Selected crystals of four elements: calculated band gaps

The table lists the band gaps of 11 crystals of four elements, calculated with revPBE in GPAW. Structures: relaxed with PBE prior to these calculations. Mean atomic masses are derived from the formulas, not from the calculations.

```
crystal	structure	band gap (eV)	mean atomic mass (u)
Mn2NiAuAs2	R3m	0.000	86
CoNiPdRu	Pmmm	0.000	81
YTaPb2O6	P4/mmm	1.764	78
Co2Ni2Si3Ge	Pm	0.000	49
GaInCu2O4	P-3m1	0.269	47
CaSnSO2	P4/mmm	0.000	45
Ba2SrTi3O9	Amm2	2.259	43
SrMgSO	R3m	2.424	40
CaZrSO2	P4/mmm	1.969	39
Li2TaPO6	R3	3.585	32
K3NaCr2O8	P-3m1	2.949	27
```

Averaged over the 8 crystals that contain oxygen, the band gap is 1.902 eV. The average over the others is 0.000 eV. A higher mean atomic mass mostly goes with a smaller band gap in these crystals. Counter to this, YTaPb2O6 combines a higher mean atomic mass than CaSnSO2 (78 u against 45 u) with a larger band gap (1.764 eV against 0.000 eV).

With revPBE, calculated band gaps usually fall below the measured values.